### Computed elastic constant C12, mean nearest-neighbour distance, shear modulus and Poisson's ratio for a set of crystals that contain zinc

Listed: elastic constant C12, mean nearest-neighbour distance, shear modulus and Poisson's ratio of 11 crystals that contain zinc. All values were calculated with LDA in GPAW.

| crystal | C12 (GPa) | mean nearest-neighbour distance (Å) | shear modulus (GPa) | Poisson's ratio |
|---|---|---|---|---|
| ZnAl2Se4 (I-4) | 34.26 | 2.394 | 27.91 | 0.25 |
| ZnSe (zinc blende) | 59.14 | 2.408 | 31.60 | 0.31 |
| CaZnSbF (P4/nmm) | 25.98 | 2.500 | 12.20 | 0.41 |
| MgZnCu2 (Heusler) | 108.47 | 2.553 | 40.44 | 0.34 |
| ZrZnCu2 (Heusler) | 133.65 | 2.621 | 49.51 | 0.35 |
| ZnAu (CsCl type) | 154.47 | 2.686 | 27.29 | 0.42 |
| ZnHg3Te4 (P-4m2) | 29.48 | 2.716 | 16.99 | 0.35 |
| ZrZnAg2 (Heusler) | 133.21 | 2.784 | 27.00 | 0.41 |
| ZnTe (rock salt) | 41.87 | 2.792 | 29.72 | 0.32 |
| YZn (CsCl type) | 57.62 | 3.006 | 35.43 | 0.29 |
| LaZn (CsCl type) | 48.37 | 3.156 | 26.92 | 0.30 |

No tendency linking the shear modulus to the mean nearest-neighbour distance can be made out from these values.